### Computed values of electron affinity and ionisation energy for films with (110) faces

In the table that follows, 9 films with (110) faces are listed together with their electron affinity and ionisation energy, as calculated with HSE06 in VASP. Relaxation of the crystal structures had been carried out with LDA before the present calculations were made.

| crystal | crystal structure | film | electron affinity (eV) | ionisation energy (eV) |
|---|---|---|---|---|
| AlSb(110) | zinc blende | 10.8 Å | 4.2 | 5.281 |
| ScAlN2(110) | P4/mmm | 6.4 Å | 1.8 | 4.162 |
| GaSb(110) | zinc blende | 8.6 Å | 3.7 | 4.898 |
| ScInN2(110) | P4/mmm | 11.3 Å | 3.1 | 4.115 |
| K3Sb(110) | Fm-3m | 17.4 Å | 1.9 | 2.963 |
| CdO(110) | zinc blende | 14.2 Å | 5.2 | 6.551 |
| CdTe(110) | zinc blende | 11.4 Å | 3.5 | 5.689 |
| AlP(110) | zinc blende | 5.8 Å | 5.0 | 6.053 |
| InSb(110) | – | 14 Å, Sb at the surface | 3.6 | 4.878 |

As a rule, though not without exceptions, the crystals with the larger electron affinities are also those with the higher ionisation energies. An exception is provided by GaSb(110) and CdTe(110). The electron affinity is larger for GaSb(110), at 3.7 eV compared with 3.5 eV, yet the ionisation energy of GaSb(110) is lower, at 4.898 eV compared with 5.689 eV. Of all entries, the ionisation energy of CdO(110) is the highest, with 6.551 eV. The ionisation energy of K3Sb(110) is the lowest, with 2.963 eV.